# Table of density of states near the Fermi level and defect formation energy for point defects in crystals that contain aluminium

This entry collects 6 point defects in crystals that contain aluminium. For each one I list the density of states near the Fermi level and defect formation energy, calculated in Quantum ESPRESSO at the PBEsol level.

```
crystal	crystal structure	defect	DOS within 0.4 eV of the Fermi level (states/eV per atom)	defect formation energy (eV)
NbAlSiC	R3m	Al-on-Si antisite, cell of 28 atoms	0.287	0.1
AlCu6Ag7	Pm	Cu vacancy (site 6 of 6), cell of 27 atoms	0.296	0.8
AlIn2P3	P-3m1	In-on-P antisite (next to 6 In), cell of 24 atoms	0.333	0.6
Al4Ni3Pt	P4/mmm	Pt-on-Al antisite (13-fold site), cell of 32 atoms	0.452	0.8
Ti3TaAl8	Cm	Al vacancy (site 1 of 5), cell of 23 atoms	0.515	1.9
Ti4AlCdC2	P-6m2	Al vacancy, cell of 31 atoms	0.635	3.0
```

The density of states near the Fermi level and the defect formation energy tend to rise together in this table, although a few rows break the pattern. I note the In-on-P antisite in AlIn2P3 as an exception. Against the Cu vacancy in AlCu6Ag7, it has the higher density of states near the Fermi level (0.333 states/eV per atom against 0.296 states/eV per atom), while its defect formation energy is lower (0.6 eV against 0.8 eV). I get the lowest density of states near the Fermi level for the Al-on-Si antisite in NbAlSiC (0.287 states/eV per atom) and the highest density of states near the Fermi level for the Al vacancy in Ti4AlCdC2 (0.635 states/eV per atom). The defects here are neutral. Their energies refer to exchanging atoms with the pure elements.